The table below lists the lattice parameters a of 12 crystals with the cubic perovskite structure, calculated with PBE in VASP. The chemical formula fixes the mean atomic mass, so this quantity requires no calculation.

```
crystal	a (Å)	mean atomic mass (u)
SrTiO3	3.967	36.7
BaZrO3	4.235	55.3
ZrMoS3	4.633	56.7
LaNbF3	4.346	57.8
SnBrCl3	5.265	61.0
WBrF3	4.161	64.1
ZrHfS3	4.863	73.2
TlPdCl3	5.355	83.4
ScBSb3	5.420	84.2
TiSnTe3	5.652	109.9
HoAlTe3	5.319	114.9
PdPtRu3	4.675	120.9
```

Values of the lattice parameter a extend from 5.652 Å in the case of TiSnTe3 to 3.967 Å in the case of SrTiO3. A larger lattice parameter a tends to go with a higher mean atomic mass, although the relation is not strict. The tendency does not hold for TlPdCl3 and PdPtRu3: TlPdCl3 has the larger lattice parameter a of the two, 5.355 Å against 4.675 Å, but its mean atomic mass, 83.4 u, is lower than that of PdPtRu3, 120.9 u. Similarly, ZrMoS3 has a larger lattice parameter a than WBrF3 (4.633 Å and 4.161 Å, respectively), whereas its mean atomic mass is lower, at 56.7 u against 64.1 u for WBrF3. Although the lattice parameter a of ZrMoS3 (4.633 Å) is close to that of PdPtRu3 (4.675 Å), the two crystals differ markedly in mean atomic mass, with 56.7 u and 120.9 u.